Calculations with PET-OMat-S in UPET 0.3.1 give the shear modulus, elastic constant C13 and formation energy of the 10 crystals that contain zirconium shown in the table.

| crystal | shear modulus (GPa) | C13 (GPa) | formation energy (eV/atom) |
|---|---|---|---|
| Zr2Ta2VN5 (P-6m2) | 175 | 141.4 | -1.247 |
| ZrTa2N3 (P-6) | 161 | 142.0 | -1.346 |
| Zr2Hf2CN3 (R-3m) | 145 | 147.0 | -1.622 |
| Zr5TaSi2C4 (P-3m1) | 107 | 113.2 | -0.826 |
| Zr2Hf2N3 (R3m) | 95 | 108.3 | -1.566 |
| ZrFe6Si6 (P6/mmm) | 91 | 97.3 | -0.499 |
| Zr2AsN (P4/mmm) | 86 | 68.7 | -0.913 |
| MgZr11Si8 (P4/m) | 83 | 81.5 | -0.843 |
| Zr2Nb4C3 (P-3m1) | 63 | 102.9 | -0.533 |
| Zr2VC (P6_3/mmc) | 45 | 78.3 | -0.223 |

Zr2VC has the highest formation energy in the table, at -0.223 eV/atom, and Zr2Hf2CN3 the lowest, at -1.622 eV/atom. Crystals with a higher formation energy generally have a lower shear modulus. Although the formation energy of Zr2Ta2VN5 is higher than that of Zr2Hf2CN3 (-1.247 eV/atom against -1.622 eV/atom), its shear modulus is higher (175 GPa against 145 GPa). The comparison of Zr5TaSi2C4 with Zr2AsN also runs counter to the tendency. The formation energy of Zr5TaSi2C4 is higher (-0.826 eV/atom against -0.913 eV/atom), while its shear modulus (107 GPa) is higher than that of Zr2AsN (86 GPa). Averaged over the 5 crystals that contain nitrogen, the formation energy is -1.339 eV/atom, compared with -0.585 eV/atom for the rest.